The table below contains 9 point defects in crystals that contain sulfur, together with their change in volume per atom, maximum gap near the Fermi level and distance to the site's neighbours as calculated in GPAW with r2SCAN+D3(BJ).

| crystal | crystal structure | defect | change in volume (%) | max. gap near the Fermi level (eV) | mean distance to neighbours (Å) |
|---|---|---|---|---|---|
| GaS | R-3m | 25% C | -6.21 | 0.3 | 2.202 |
| Zn3CdSe2S2 | P3m1 | 16.7% Al | 1.34 | 0.9 | 2.348 |
| WS2 | P6_3/mmc | Ta-doped, cell of 24 atoms | 0.37 | 0.6 | 2.431 |
| SnSeS | P2_1/m | 12.5% Al | -3.92 | 1.0 | 2.525 |
| In2SeS | P-6m2 | 25% Cd | 0.41 | 0.8 | 2.537 |
| Ga3Se2S | P3m1 | Bi-doped, cell of 36 atoms | 1.90 | 1.1 | 2.639 |
| GeSnS4 | P3m1 | 25% Cl | 5.07 | 0.3 | 2.671 |
| HfS2 | CdI2 type | Cl-doped, cell of 27 atoms | -0.26 | 1.5 | 2.676 |
| Sn2Se3S | Pc | 12.5% Sb | -0.04 | 0.4 | 2.714 |

The distance to the site's neighbours is largest for Sn2Se3S with 12.5% Sb, at 2.714 Å, and smallest for GaS with 25% C, at 2.202 Å. No clear connection between the distance to the site's neighbours and the change in volume per atom can be seen among these crystals. For GeSnS4 with 25% Cl and Cl-doped HfS2, the distance to the site's neighbours is nearly equal (2.671 Å and 2.676 Å), while the change in volume per atom differs markedly (5.07 % and -0.26 %).